For 14 films with (11-20) faces, the table gives the ionisation energy, band gap and electron affinity obtained from PBE0 calculations in the unnamed code. Before these calculations, all structures were relaxed with PBE.

| crystal | crystal structure | film | ionisation energy (eV) | band gap (eV) | electron affinity (eV) |
|---|---|---|---|---|---|
| In2CS(11-20) | R3m | 11.5 Å | 5.44 | 1.51 | 3.93 |
| Ga3InSb4(11-20) | R3m | 11.2 Å | 5.18 | 1.61 | 3.57 |
| Ga5As2P3(11-20) | R3m | 5.9 Å | 6.00 | 1.69 | 4.31 |
| In4P3N(11-20) | R3m | 10.2 Å | 5.93 | 1.76 | 4.17 |
| Al2Ga2SbAs3(11-20) | R3m | 10.4 Å | 5.62 | 1.84 | 3.78 |
| Ga4SbAsP2(11-20) | R3m | 10.2 Å | 5.54 | 1.90 | 3.64 |
| Si5Sn(11-20) | P3m1 | 8.0 Å, H-capped | 5.44 | 2.48 | 2.96 |
| Ga2InAs2P(11-20) | P3m1 | 8.2 Å | 5.82 | 2.49 | 3.33 |
| Sc2SeC(11-20) | R3m | 11.4 Å | 4.16 | 2.53 | 1.63 |
| Cd3Hg2SeS4(11-20) | R3m | 8.5 Å | 6.71 | 2.65 | 4.06 |
| Zn2Cd2Te3Se(11-20) | R3m | 11.1 Å | 6.18 | 2.72 | 3.46 |
| MgAlInO4(11-20) | R3m | 8.3 Å | 7.07 | 3.99 | 3.07 |
| MgTiO3(11-20) | R-3 | 10.2 Å | 8.28 | 5.27 | 3.02 |
| KYF4(11-20) | R-3m | 8.1 Å | 9.56 | 8.98 | 0.58 |

Among these crystals, KYF4(11-20) has the highest ionisation energy, at 9.56 eV, while Sc2SeC(11-20) has the lowest, at 4.16 eV. Taken over the whole table, a larger band gap is mostly found together with a higher ionisation energy. An exception is Ga5As2P3(11-20) against Sc2SeC(11-20): Ga5As2P3(11-20) has the higher ionisation energy of the two (6.00 eV against 4.16 eV), yet its band gap of 1.69 eV is smaller than that of Sc2SeC(11-20) (2.53 eV). A further case runs counter to this pattern. Of the two, In4P3N(11-20) has the higher ionisation energy (5.93 eV, against 5.44 eV for Si5Sn(11-20)), and still its band gap is smaller, with 1.76 eV compared with 2.48 eV.